**Poisson's ratio, transverse speed of sound, bulk modulus and band gap of crystals that contain tantalum**

Here are the Poisson's ratio, transverse speed of sound, bulk modulus and band gap I got for 7 crystals that contain tantalum. All values were calculated in the unnamed plane-wave code with r2SCAN+D3(BJ).

\begin{tabular}{lrrrr}
\hline
crystal & Poisson's ratio & transverse speed of sound (km/s) & bulk modulus (GPa) & band gap (eV) \\
\hline
Ba2TaAlO6 (Fm-3m) & 0.2499 & 3.782 & 182.21 & 4.15 \\
Na2TaNbO6 (R3) & 0.2870 & 2.905 & 93.08 & 4.80 \\
TaAs (I4\_1md) & 0.2583 & 3.001 & 194.25 & 0.00 \\
NaTaO3 (R-3) & 0.2867 & 2.660 & 94.28 & 5.25 \\
Sr3LiTaO6 (R-3c) & 0.2783 & 3.036 & 104.91 & 4.36 \\
TaP (I4\_1md) & 0.2436 & 3.477 & 221.59 & 0.00 \\
Ta2AsP (Pc) & 0.2517 & 3.216 & 207.04 & 0.00 \\
\hline
\end{tabular}

In terms of transverse speed of sound, Ba2TaAlO6 was at the top with 3.782 km/s and NaTaO3 at the bottom with 2.660 km/s. There was a general tendency for a higher transverse speed of sound to go with a lower Poisson's ratio. One exception was Ba2TaAlO6: its transverse speed of sound was higher than that of TaP (3.782 km/s against 3.477 km/s), yet its Poisson's ratio was higher (0.2499 against 0.2436).